### Films that contain nitrogen: work function and density of states near the Fermi level

Listed here are 11 films that contain nitrogen with their work function and density of states near the Fermi level, as calculated with AM05 in SIESTA. Before these calculations I relaxed the crystal structures with a different method, PBEsol.

```
crystal          crystal structure    film  work function (eV)  DOS within 0.2 eV of the Fermi level (states/eV per atom)
Zr2VCN2(010)                  Imm2   4.5 Å               2.293                                                        0.5
ScN(110)                 rock salt   7.9 Å               2.683                                                        0.1
TiN(001)                 rock salt   6.3 Å               2.780                                                        0.4
Ti2N(100)                 I4_1/amd   4.1 Å               2.839                                                        0.6
TaNbN(11-20)                  P3m1   4.6 Å               3.044                                                        0.7
Hf3C2N(010)                   Immm   9.1 Å               3.045                                                        0.2
Zr2NbC2N(10-10)              P-3m1   8.4 Å               3.267                                                        0.4
TiNbN2(10-10)                P-3m1  10.1 Å               3.616                                                        0.5
HfTi2N3(10-10)               P-3m1  10.6 Å               3.628                                                        0.4
TaN(10-10)                   P-62m  12.0 Å               3.882                                                        0.3
TiMoN2(10-10)                P-3m1   9.8 Å               3.884                                                        0.5
```

Between work function and density of states near the Fermi level there is no evident link in these data. The largest work function in the table belongs to TiMoN2(10-10) (3.884 eV), the smallest to Zr2VCN2(010) (2.293 eV).